Results on maximum gap near the Fermi level and maximum atomic spin moment for point defects in crystals that contain oxygen

For 7 point defects in crystals that contain oxygen, the maximum gap near the Fermi level and maximum atomic spin moment have been calculated with r2SCAN0, using VASP 6.6.1. The results are collected in the table below. The structures used here were relaxed beforehand with PBE.

\begin{tabular}{lrrrr}
\hline
crystal & crystal structure & defect & max. gap near the Fermi level (eV) & max. spin moment of an atom (μB) \\
\hline
MgZn2O3 & P3m1 & 16.7\% N & 0.495 & 0.7 \\
SiGeO4 & Cmmm & Si vacancy, cell of 23 atoms & 2.731 & 0.6 \\
MgZn3O4 & R3m & Zn vacancy (site 3 of 3), cell of 31 atoms & 1.679 & 0.5 \\
Mg5ZnO6 & C2/m & Mg vacancy (site 2 of 3), cell of 35 atoms & 4.356 & 0.5 \\
Y2TaNbO8 & C2 & Hf-doped, cell of 24 atoms & 4.323 & 0.4 \\
Sr2CaO3 & P-3m1 & Ca vacancy, −2.4\% biaxial strain in the (0001) plane, cell of 23 atoms & 4.366 & 0.3 \\
AlGaO3 & C2/m & 25\% Mg & 4.519 & 0.2 \\
\hline
\end{tabular}

At the upper end of the range, AlGaO3 with 25% Mg reaches a maximum gap near the Fermi level of 4.519 eV. At the lower end stands MgZn2O3 with 16.7% N, with 0.495 eV. A larger maximum atomic spin moment is, for the most part, accompanied by a smaller maximum gap near the Fermi level. This does not hold for the Si vacancy in SiGeO4 and the Zn vacancy in MgZn3O4. The maximum atomic spin moment is 0.6 μB for the Si vacancy in SiGeO4 and 0.5 μB for the Zn vacancy in MgZn3O4, while the maximum gap near the Fermi level is 2.731 eV and 1.679 eV, so the maximum gap near the Fermi level of the Si vacancy in SiGeO4 is larger. A distinction can be drawn between the 3 crystals that contain zinc, with a mean maximum gap near the Fermi level of 2.177 eV, and the rest, with 3.985 eV.